# Computed surface energy and mean nearest-neighbour distance for films with (110) faces that contain boron

Below are 7 films with (110) faces that contain boron. The surface energy and mean nearest-neighbour distance in the table come from PET-OMat-S calculations run in UPET 0.3.1.

| crystal | crystal structure | film | surface energy (J/m²) | mean nearest-neighbour distance (Å) |
|---|---|---|---|---|
| HfVB2(110) | Pmn2_1 | 8.2 Å | 2.97 | 2.03 |
| Fe2CoNiB2(110) | Fmm2 | 5.3 Å | 2.51 | 2.04 |
| WB(110) | I4_1/amd | 4.4 Å | 2.32 | 2.04 |
| FeB(110) | I4_1/amd | 6.2 Å | 2.11 | 1.92 |
| Be2B(110) | antifluorite | 9.7 Å | 1.93 | 1.95 |
| CoNiB2(110) | Amm2 | 6.2 Å | 1.72 | 1.91 |
| Mg3BN3(110) | P4/mmm | 6.5 Å | 0.68 | 1.76 |

The extremes of the surface energy are HfVB2(110) at 2.97 J/m² and Mg3BN3(110) at 0.68 J/m². There is a tendency for the surface energy to be higher where the mean nearest-neighbour distance is larger. An exception to this is WB(110) compared with HfVB2(110). Its mean nearest-neighbour distance is larger (2.04 Å against 2.03 Å), and still its surface energy (2.32 J/m²) is lower than that of HfVB2(110) (2.97 J/m²).